## Computed maximum atomic spin moment, distance to the site's neighbours and change in volume per atom of point defects in crystals that contain zinc

This memo covers 10 point defects in crystals that contain zinc. For each one the table gives maximum atomic spin moment, distance to the site's neighbours and change in volume per atom, as calculated with PBE in Quantum ESPRESSO.

| crystal | crystal structure | defect | max. spin moment of an atom (μB) | mean distance to neighbours (Å) | change in volume (%) |
|---|---|---|---|---|---|
| MnZn5O6 | P3m1 | 6.67% Ga | 3.9 | 1.912 | 0.68 |
| MnZnSe2 | R3m | 25% Cr | 4.2 | 2.532 | -0.85 |
| MnZnS2 | P3m1 | 25% Cu | 4.0 | 2.327 | -3.68 |
| ZnF2 | rutile | 25% Ag, +1.6% biaxial strain in the (001) plane | 0.5 | 2.245 | 5.09 |
| ZnAlGaO4 | R3m | 25% N | 0.5 | 1.835 | 3.34 |
| MgZn5O6 | P3m1 | Cu-doped, cell of 36 atoms | 0.6 | 2.009 | -0.14 |
| Zn3CdO4 | P3m1 | Cu-doped, cell of 32 atoms | 0.6 | 2.020 | -0.17 |
| ZnCO3 | R-3c | Sb-doped, cell of 40 atoms | 0.2 | 2.428 | 5.83 |
| MgZnO2 | R3m | Ni-doped, cell of 28 atoms | 1.5 | 1.998 | -0.23 |
| TiZnO3 | R-3 | Sc-doped, cell of 40 atoms | 0.1 | 2.114 | 0.93 |

Sorting by change in volume per atom mostly sorts by maximum atomic spin moment in reverse: crystals with a larger change in volume per atom generally show a smaller maximum atomic spin moment. Compare MnZn5O6 with 6.67% Ga with Cu-doped Zn3CdO4: MnZn5O6 with 6.67% Ga has the larger change in volume per atom, 0.68 % against -0.17 %, and still its maximum atomic spin moment is larger, 3.9 μB against 0.6 μB.

The 3 crystals that contain manganese have a mean maximum atomic spin moment of 4.0 μB, against 0.6 μB for the rest. For maximum atomic spin moment, the range runs from 0.1 μB for Sc-doped TiZnO3 up to 4.2 μB for MnZnSe2 with 25% Cr.